We calculate defect formation energy, maximum shift of a host atom and outward shift of the neighbours for 7 molybdenum vacancies in crystals that contain carbon with PBEsol, running VASP, and list the results below.

| crystal | crystal structure | defect | defect formation energy (eV) | max. shift of a host atom (Å) | mean outward shift of neighbours (Å) |
|---|---|---|---|---|---|
| MoSi2C3 | P3m1 | Mo vacancy (site 1 of 2), cell of 47 atoms | 3.20 | 0.19 | 0.13 |
| TaMoC2 | P-6m2 | Mo vacancy, cell of 35 atoms | 6.18 | 0.18 | 0.16 |
| TaWMo2C4 | P3m1 | Mo vacancy (site 2 of 2), cell of 31 atoms | 6.12 | 0.13 | 0.11 |
| TaMoCN | P3m1 | Mo vacancy (site 2 of 2), cell of 31 atoms | 4.02 | 0.11 | 0.05 |
| GaMo2C | P6_3/mmc | Mo vacancy, cell of 31 atoms | 1.40 | 0.10 | -0.10 |
| TiMo3CN3 | P3m1 | Mo vacancy (site 3 of 3), cell of 31 atoms | 2.68 | 0.07 | 0.02 |
| CrMoC2 | P-3m1 | Mo vacancy, cell of 35 atoms | 5.43 | 0.07 | 0.04 |

We see a general tendency for a larger outward shift of the neighbours to go with a larger maximum shift of a host atom. Not every pair follows the pattern. For the Mo vacancy in CrMoC2 and the Mo vacancy in GaMo2C, the outward shifts of the neighbours are 0.04 Å and -0.10 Å, so the Mo vacancy in CrMoC2 has the larger outward shift of the neighbours, yet the maximum shifts of a host atom are 0.07 Å and 0.10 Å, and the maximum shift of a host atom of the Mo vacancy in CrMoC2 is the smaller one. For the outward shift of the neighbours, the Mo vacancy in TaMoC2 leads the table with 0.16 Å, and the Mo vacancy in GaMo2C comes last with -0.10 Å. All defects here are neutral. Their energies assume that atoms are exchanged with the pure elements.